Films that contain potassium and their surface energy, mean nearest-neighbour distance and work function

For 6 films that contain potassium, the surface energy, mean nearest-neighbour distance and work function were calculated with PBEsol using VASP and are given below.

```
crystal,crystal structure,film,surface energy (J/m²),mean nearest-neighbour distance (Å),work function (eV)
KCu3S2(100),C2/m,6.6 Å,0.38,2.343,3.361
KNi2Se2(100),I4/mmm,7.8 Å,0.43,2.496,3.842
KFe2As2(101),I4/mmm,3.6 Å,1.01,2.509,4.362
K2Au3(100),Immm,7.3 Å,0.49,2.942,3.200
KHg2(110),Imma,10.8 Å,0.32,3.162,2.829
K5Sr2Bi3(100),I4/mmm,8.6 Å,0.36,3.480,2.536
```

- A larger work function is in general accompanied by a smaller mean nearest-neighbour distance.
- The tendency is not followed by KFe2As2(101) and KCu3S2(100). Although the work function of KFe2As2(101) is larger (4.362 eV against 3.361 eV), its mean nearest-neighbour distance is larger than that of KCu3S2(100) (2.509 Å against 2.343 Å).
- Values of work function extend from 2.536 eV, calculated for K5Sr2Bi3(100), up to 4.362 eV, calculated for KFe2As2(101).